### Results for crystals of space group R3m, elastic constant C33 and Debye temperature

For 11 crystals of space group R3m I computed the elastic constant C33 and Debye temperature with GFN1-xTB in tblite, and the results are collected in the table below.

\begin{tabular}{lrr}
\hline
crystal & C33 (GPa) & elastic Debye temperature (K) \\
\hline
Ga7As3P4 & 123.54 & 332.41 \\
B5P4N & 435.53 & 985.73 \\
In7As3P4 & 97.21 & 221.84 \\
B5P3N2 & 533.29 & 1090.55 \\
GaIn4AsP4 & 117.47 & 257.01 \\
GaIn4As2P3 & 110.76 & 235.25 \\
Ga7As2P5 & 125.75 & 341.82 \\
Al2Ga3As2P3 & 122.93 & 355.53 \\
Al7As3P4 & 129.64 & 403.93 \\
In5As3P2 & 91.39 & 202.99 \\
GaInP2 & 134.98 & 318.77 \\
\hline
\end{tabular}

On the whole, a higher elastic constant C33 goes along with a higher Debye temperature in this set. One pair that goes against the trend is GaInP2 and Al2Ga3As2P3. The elastic constant C33 is 134.98 GPa for GaInP2 and 122.93 GPa for Al2Ga3As2P3, while the Debye temperature is 318.77 K and 355.53 K, so the Debye temperature of GaInP2 is lower despite its higher elastic constant C33. Averaged over the 8 entries that contain arsenic, the Debye temperature is 293.85 K, while the remaining crystals average 798.35 K. Of all the entries, B5P3N2 shows the highest Debye temperature (1090.55 K) and In5As3P2 the lowest (202.99 K).